**Mean nearest-neighbour distance and density results for crystals of three elements**

The following mean nearest-neighbour distance and density values were obtained from GPAW 26.7.0 calculations with PBE. The set comprised 12 crystals of three elements. Unlike the other columns, the mean atomic mass came directly from the composition.

```
crystal            mean nearest-neighbour distance (Å)  density (g/cm³)  mean atomic mass (u)
NbCu3S4 (P-43m)                                  2.341            3.996                  51.5
Ti2CoCu (P4mm)                                   2.559            6.500                  54.6
Fe3Co2Ni (P4/mmm)                                2.465            8.209                  57.3
CrHI (P6_3/mmc)                                  2.092            4.242                  60.0
MgCu4Sn (F-43m)                                  2.646            7.386                  66.2
BaHfAl4 (F-43m)                                  2.975            5.528                  70.6
NbTeO (Cmmm)                                     2.314            6.983                  78.8
Nb6AlIn (Pm-3)                                   2.646            7.989                  87.4
TiAgRu2 (Heusler)                                2.699            9.812                  89.5
In2CuAu (P-3m1)                                  2.711            9.588                 122.5
AuSn2Sb (P-3m1)                                  2.958            8.467                 139.0
K3NaHg8 (P3m1)                                   3.308            7.717                 145.4
```

The largest mean nearest-neighbour distance in the table belonged to K3NaHg8, at 3.308 Å, and the smallest to CrHI, at 2.092 Å. A larger mean nearest-neighbour distance mostly went together with a higher mean atomic mass. Ti2CoCu and NbTeO went against this trend. Ti2CoCu had the larger mean nearest-neighbour distance of the two (2.559 Å against 2.314 Å), yet its mean atomic mass was lower: 54.6 u against 78.8 u. Another departure from the tendency was recorded for BaHfAl4 against TiAgRu2. Although BaHfAl4 had the larger mean nearest-neighbour distance of the two (2.975 Å versus 2.699 Å), its mean atomic mass was lower than that of TiAgRu2 (70.6 u versus 89.5 u). The mean nearest-neighbour distance of BaHfAl4 (2.975 Å) was close to that of AuSn2Sb (2.958 Å), while the mean atomic mass differed markedly, at 70.6 u and 139.0 u.